We calculated the change in volume per atom and density of states near the Fermi level of 19 point defects in crystals that contain titanium with HISS, running the calculations in the unnamed plane-wave code. The table gathers the results.

\begin{tabular}{lrrrr}
\hline
crystal & crystal structure & defect & change in volume (\%) & DOS within 0.4 eV of the Fermi level (states/eV per atom) \\
\hline
TiPt3 & P6\_3/mmc & Hf-doped, cell of 32 atoms & 1.0 & 0.201 \\
TiN & rock salt & Pd-doped, cell of 54 atoms & 1.2 & 0.233 \\
Ti2O & CdI2 type & S-doped, cell of 27 atoms & 3.7 & 0.244 \\
Ti2AlC & P6\_3/mmc & Hf-doped, cell of 32 atoms & 1.4 & 0.257 \\
TiAl2 & I4\_1/amd & Hg-doped, cell of 24 atoms & 1.4 & 0.299 \\
TiSi & Pnma & Sb-doped, cell of 32 atoms & 2.9 & 0.306 \\
TiAl3 & I4/mmm & 8.33\% Hg & 2.1 & 0.316 \\
Ti2Cu & I4/mmm & 11.1\% Ni & -0.7 & 0.345 \\
TiCr2 & cubic Laves & Mo-doped, cell of 24 atoms & 1.8 & 0.384 \\
Ti5Si3 & P6\_3/mcm & Sb-doped, cell of 48 atoms & 1.2 & 0.389 \\
Ti3Pd5 & P4/mmm & Hf-doped, cell of 32 atoms & 1.1 & 0.415 \\
Ti10Si3Ge3 & P-62m & Ni-doped, cell of 32 atoms & -0.3 & 0.417 \\
Ti6SiGe2 & P-62m & Sb-doped, cell of 54 atoms & 1.3 & 0.432 \\
Ti2PdPt9 & P4/mmm & Cu-doped, cell of 24 atoms & -0.7 & 0.456 \\
Ti5Se4 & I4/m & Te-doped, cell of 27 atoms & 1.5 & 0.481 \\
Ti4As3 & I-43d & Sc-doped, cell of 28 atoms & 1.4 & 0.505 \\
Ti3Au & Pm-3n & Ta-doped, cell of 32 atoms & 0.3 & 0.575 \\
Ti & hcp & Rh-doped, cell of 36 atoms & -0.9 & 0.646 \\
TiCo2 & cubic Laves & Ir-doped, cell of 24 atoms & 2.2 & 0.796 \\
\hline
\end{tabular}

Knowing the density of states near the Fermi level of a crystal in this table tells you little about its change in volume per atom. Averaged over the 3 crystals that contain aluminium, the density of states near the Fermi level is 0.291 states/eV per atom, compared with 0.427 states/eV per atom for the remaining crystals. Scanning the density of states near the Fermi level column, you will find the largest value for Ir-doped TiCo2, at 0.796 states/eV per atom, and the smallest for Hf-doped TiPt3, at 0.201 states/eV per atom.